Computed elastic constant C44 and volume per atom across crystals of space group P3m1 that contain arsenic

The table lists the elastic constant C44 and volume per atom of 13 crystals of space group P3m1 that contain arsenic, calculated with PET-OMAD-S in UPET 0.3.1.

```json
[
  {"crystal": "Ga6AsPN4", "C44 (GPa)": 60, "volume per atom (Å³)": 14.247},
  {"crystal": "Ga3In3As2N4", "C44 (GPa)": 41, "volume per atom (Å³)": 16.948},
  {"crystal": "Mg2CuAsP", "C44 (GPa)": 23, "volume per atom (Å³)": 18.087},
  {"crystal": "In6AsPN4", "C44 (GPa)": 30, "volume per atom (Å³)": 18.776},
  {"crystal": "Ga3InB2As6", "C44 (GPa)": 34, "volume per atom (Å³)": 20.354},
  {"crystal": "Ga3As2P", "C44 (GPa)": 34, "volume per atom (Å³)": 21.805},
  {"crystal": "AlGa2As2P", "C44 (GPa)": 33, "volume per atom (Å³)": 21.902},
  {"crystal": "Al3As2P", "C44 (GPa)": 33, "volume per atom (Å³)": 22.047},
  {"crystal": "In3AsPN", "C44 (GPa)": 24, "volume per atom (Å³)": 22.751},
  {"crystal": "MgSiAs2", "C44 (GPa)": 22, "volume per atom (Å³)": 23.897},
  {"crystal": "In3As2P", "C44 (GPa)": 23, "volume per atom (Å³)": 27.276},
  {"crystal": "MgPbAs2", "C44 (GPa)": 13, "volume per atom (Å³)": 28.911},
  {"crystal": "CaSn2BiAs", "C44 (GPa)": 12, "volume per atom (Å³)": 29.732}
]
```

The volume per atom is largest for CaSn2BiAs and smallest for Ga6AsPN4. A larger volume per atom generally goes with a lower elastic constant C44, although not in every case. A departure from this pattern appears for AlGa2As2P and Mg2CuAsP. The volume per atom is larger for AlGa2As2P (21.902 Å³) than for Mg2CuAsP (18.087 Å³), yet the elastic constant C44 is higher for AlGa2As2P (33 GPa) than for Mg2CuAsP (23 GPa).